### Point defects in crystals that contain phosphorus: defect formation energy and outward shift of the neighbours

I ran PET-MAD-S 1.6 calculations in UPET for 9 point defects in crystals that contain phosphorus, and the table collects the resulting defect formation energy and outward shift of the neighbours.

```
crystal,crystal structure,defect,defect formation energy (eV),mean outward shift of neighbours (Å)
AlGa4In3P8,Pm,"In vacancy (site 1 of 3), cell of 31 atoms",4.174,-0.147
WP2,Cmc2_1,"P vacancy (5-fold site), cell of 35 atoms",2.335,0.155
MoP,WC type,"P-on-Mo antisite, cell of 36 atoms",1.747,-0.004
Ti2P,P-62m,"Ti vacancy (11-fold site), cell of 26 atoms",0.883,-0.015
Nb2PC,P6_3/mmc,"P-on-C antisite, cell of 32 atoms",0.652,0.175
CaAg2P2,I4/mmm,"P vacancy, cell of 24 atoms",0.571,-0.221
Ga5AsP4,Cm,"As-on-P antisite (site 3 of 4), cell of 30 atoms",0.196,0.060
Ga7SbAs5P,R3m,"P-on-As antisite (site 3 of 5), cell of 42 atoms",-0.054,-0.062
AlGa2InP4,I-42m,"Ga-on-In antisite, cell of 32 atoms",-0.280,-0.133
```

Of all the crystals in the table, the P-on-C antisite in Nb2PC has the largest outward shift of the neighbours, 0.175 Å. The smallest outward shift of the neighbours, -0.221 Å, belongs to the P vacancy in CaAg2P2. There is no obvious pattern connecting the defect formation energy with the outward shift of the neighbours in this set. The defects are neutral, and their energies are for atoms exchanged with the pure elements.